Iron-doped crystals: substitution energy and distance to the site's neighbours

This exercise uses 16 iron-doped crystals. Their substitution energy and distance to the site's neighbours come from calculations with PBEsol in the unnamed code.

\begin{tabular}{lrrrr}
\hline
crystal & crystal structure & defect & substitution energy (eV) & mean distance to neighbours (Å) \\
\hline
MgCrF6 & R-3 & Fe-doped, cell of 32 atoms & 2.89 & 1.863 \\
CrBO3 & R-3c & Fe-doped, cell of 40 atoms & 2.32 & 1.944 \\
Ge3N4 & P6\_3/m & Fe-doped, cell of 42 atoms & 2.30 & 1.843 \\
AlGaIn2As2P2 & Fmm2 & Fe-doped, cell of 32 atoms & 2.13 & 2.328 \\
Rh3Si2 & P-3m1 & Fe-doped, cell of 30 atoms & 1.17 & 2.619 \\
CuPN2 & I-42d & Fe-doped, cell of 32 atoms & 1.08 & 2.052 \\
BaIn9Ir2 & P6/mmm & Fe-doped, cell of 24 atoms & 0.87 & 2.716 \\
CoSn2 & I4/mcm & Fe-doped, cell of 24 atoms & 0.35 & 2.697 \\
Pt2SiGe & Pmc2\_1 & Fe-doped, cell of 32 atoms & 0.31 & 2.613 \\
CoNi3Si4 & Pm & Fe-doped, +2\% biaxial strain in the (100) plane, cell of 32 atoms & 0.30 & 2.459 \\
Ti3MoSi4 & Pmmm & Fe-doped, −1.5\% biaxial strain in the (010) plane, cell of 32 atoms & 0.30 & 2.668 \\
Al4CoNi3 & P4/mmm & Fe-doped, cell of 64 atoms & 0.30 & 2.458 \\
OsMo3 & Pm-3n & Fe-doped, cell of 32 atoms & 0.26 & 2.729 \\
HfCo2 & cubic Laves & Fe-doped, cell of 24 atoms & 0.11 & 2.387 \\
NiMoO4 & P2/c & Fe-doped, cell of 24 atoms & -0.87 & 2.007 \\
BaCu3O4 & Cmmm & Fe-doped, cell of 32 atoms & -1.19 & 1.833 \\
\hline
\end{tabular}

- The distance to the site's neighbours ranges from 1.833 Å for Fe-doped BaCu3O4 to 2.729 Å for Fe-doped OsMo3.
- Compare the substitution energy with the distance to the site's neighbours. No clear pattern appears.
- Now group the crystals. Those that contain oxygen number 3. Their distance to the site's neighbours averages 1.928 Å, against 2.418 Å for the others.

The defects are neutral. Their energies are for atoms exchanged with the pure elements.